### Calculated mean nearest-neighbour distance and formation energy of crystals that contain aluminium

Here we look at 10 crystals that contain aluminium. Their mean nearest-neighbour distance and formation energy were calculated in UPET with PET-OMAD-S, and the table below shows the results. The column with the mean atomic mass is derived from the formula and does not come from the calculations.

| crystal | structure | mean nearest-neighbour distance (Å) | mean atomic mass (u) | formation energy (eV/atom) |
|---|---|---|---|---|
| AlSbAsN | P3m1 | 2.1627 | 59.42 | 0.4055 |
| AlIn3As2N2 | C2 | 2.1572 | 68.66 | −0.2068 |
| Al7BN8 | P3m1 | 1.8254 | 19.48 | −1.3471 |
| Al2InBSb4 | Pmm2 | 2.4956 | 83.33 | 0.1056 |
| La2Al2I | P6_3/mmc | 2.9577 | 91.74 | −0.8384 |
| AlIn2N3 | P3m1 | 2.0281 | 49.77 | −0.4117 |
| Al4Pt | I4/mmm | 2.7352 | 60.60 | −0.3628 |
| ZrAl2B6 | R-3m | 1.9839 | 23.34 | −0.3372 |
| ZnAl | Cmmm | 2.6724 | 46.18 | 0.0876 |
| YAlInSb3 | I4mm | 2.9060 | 99.33 | −0.2783 |

On the whole, the mean atomic mass rises along with the mean nearest-neighbour distance: where the mean nearest-neighbour distance is larger, the mean atomic mass is usually higher too. You can see an exception in ZnAl and AlIn3As2N2: ZnAl has the larger mean nearest-neighbour distance of the two, 2.6724 Å compared with 2.1572 Å, and still its mean atomic mass (46.18 u) is lower than that of AlIn3As2N2 (68.66 u). The mean nearest-neighbour distance ranges from 1.8254 Å for Al7BN8 up to 2.9577 Å for La2Al2I.